**Crystals that contain lithium and their calculated density and volume per atom**

For 11 crystals that contain lithium, the density and volume per atom listed in the table are results of calculations carried out with SevenNet 0.13.0 at the SevenNet-l3i5 level. Mean atomic masses are included for reference and follow from the formulas rather than from any calculation.

```
crystal     structure  density (g/cm³)  mean atomic mass (u)  volume per atom (Å³)
CsRbLi4Cl6       C2/m              2.6                 38.24                  24.6
Li2TiF6      P4_2/mnm              2.9                 19.53                  11.2
LiCu3O2          R-3m              4.9                 38.26                  13.0
LiFeS2          P-3m1              3.7                 31.73                  14.3
LiNbMnO4       P4_322              4.3                 31.25                  12.1
LiCoO2           R-3m              5.3                 24.47                   7.6
LiCu2F6          P321              4.2                 27.56                  10.8
Li2NbNi3O8     P6_3mc              4.7                 29.35                  10.3
LiNbSO2            Cc              3.9                 32.78                  13.9
Li3Sb           Fm-3m              3.4                 35.65                  17.6
K5LiSe3         P-62m              2.3                 48.82                  35.4
```

- The volume per atom spans the range from 7.6 Å³ for LiCoO2 to 35.4 Å³ for K5LiSe3.
- The data suggest that the volume per atom is generally larger in crystals whose mean atomic mass is higher.
- One pair that goes against it is LiCu3O2 and LiFeS2. Although LiCu3O2 has the higher mean atomic mass, 38.26 u compared with 31.73 u, its volume per atom of 13.0 Å³ is smaller than the 14.3 Å³ of LiFeS2.